The ionisation energy and band gap of 9 films that contain scandium are collected here. Each value is the result of a calculation with HSE06 in VASP. Before these calculations, the structures had been relaxed with r2SCAN.

| crystal | crystal structure | film | ionisation energy (eV) | band gap (eV) |
|---|---|---|---|---|
| ScAsO4(110) | I4_1/amd | 7.1 Å | 9.010 | 5.22 |
| MgScGaO4(11-20) | R3m | 6.6 Å | 6.888 | 4.74 |
| ScInO3(11-20) | P3m1 | 10.1 Å | 5.264 | 3.02 |
| ScAlN2(11-20) | R3m | 6.6 Å | 4.930 | 2.96 |
| ScTaO4(010) | P-1 | 15.3 Å | 4.567 | 3.39 |
| Sc4InN5(010) | Immm | 6.8 Å | 4.331 | 1.81 |
| Cs2ScCoBr6(10-10) | P-3m1 | 13.1 Å | 4.170 | 2.12 |
| ScN(110) | zinc blende | 5.1 Å | 3.998 | 1.98 |
| YScN2(100) | P4/nmm | 8.4 Å | 3.234 | 0.78 |

Among these crystals, ScAsO4(110) has the highest ionisation energy (9.010 eV) and YScN2(100) the lowest ionisation energy (3.234 eV). Crystals with a larger band gap tend to have a higher ionisation energy as well.

Compare ScTaO4(010) with ScInO3(11-20). With 3.39 eV against 3.02 eV, ScTaO4(010) has the larger band gap. Its ionisation energy, however, is lower, at 4.567 eV against 5.264 eV. Crystals that contain oxygen, 4 in all, average 6.432 eV in ionisation energy, against 4.133 eV for the rest.